We calculated density and lattice parameter a for 11 crystals of space group Pmmm that contain sulfur with PET-OMat-S in UPET, and the results are collected in the table below.

```json
[
  {"crystal": "NiS3", "density (g/cm³)": 4.4, "a (Å)": 3.469},
  {"crystal": "Ge8Te7S", "density (g/cm³)": 6.0, "a (Å)": 4.205},
  {"crystal": "Pb6Te3SeS2", "density (g/cm³)": 7.7, "a (Å)": 4.454},
  {"crystal": "Ge4TeSe2S", "density (g/cm³)": 5.4, "a (Å)": 4.020},
  {"crystal": "Pb2SeS", "density (g/cm³)": 7.6, "a (Å)": 4.319},
  {"crystal": "Ta2NbVS8", "density (g/cm³)": 5.3, "a (Å)": 3.359},
  {"crystal": "Pb4TeSe2S", "density (g/cm³)": 7.8, "a (Å)": 4.403},
  {"crystal": "PbSnS2", "density (g/cm³)": 6.2, "a (Å)": 4.186},
  {"crystal": "Sn3PbTeSe2S", "density (g/cm³)": 6.3, "a (Å)": 4.329},
  {"crystal": "Pb4SeS3", "density (g/cm³)": 7.5, "a (Å)": 4.280},
  {"crystal": "Sn4TeSe2S", "density (g/cm³)": 5.8, "a (Å)": 4.298}
]
```

- Of all the crystals listed, Pb6Te3SeS2 has the largest lattice parameter a (4.454 Å) and Ta2NbVS8 the smallest (3.359 Å).
- Sorting by density mostly sorts by lattice parameter a as well: crystals with a higher density generally show a larger lattice parameter a.
- The trend breaks for PbSnS2 and Sn4TeSe2S. With 6.2 g/cm³ against 5.8 g/cm³, the density of PbSnS2 is higher, while its lattice parameter a of 4.186 Å is smaller than the 4.298 Å of Sn4TeSe2S.
- Moving down the group along Ge4TeSe2S 4.020 Å, Sn4TeSe2S 4.298 Å, Pb4TeSe2S 4.403 Å, each step gives a larger value for the lattice parameter a.
- The 7 crystals that contain selenium have a mean lattice parameter a of 4.300 Å, against 3.805 Å for the rest.